## Computed minimum direct gaps of crystals that contain nitrogen

The table lists the minimum direct gaps of 6 crystals that contain nitrogen, which we calculate with PBE in SIESTA. The structures come from a prior relaxation with rev-vdW-DF2. We take the mean atomic mass directly from the formula, not from the calculations.

```
crystal,structure,minimum direct gap (eV),mean atomic mass (u)
CaInH2N,P-6m2,0.8,34.2
AlB5N6,Amm2,3.0,13.8
Ge2IN,Pmn2_1,0.9,71.5
AlB2N3,Fmm2,2.4,15.1
BN,P6_3/mmc,3.5,12.4
InB7N8,Amm2,1.0,18.9
```

The minimum direct gap spans from 0.8 eV for CaInH2N to 3.5 eV for BN. The table shows a tendency for the minimum direct gap to decrease as the mean atomic mass increases. A comparison of Ge2IN and CaInH2N runs against this tendency. Ge2IN has the higher mean atomic mass of the two (71.5 u against 34.2 u), while its minimum direct gap (0.9 eV) is larger than that of CaInH2N (0.8 eV).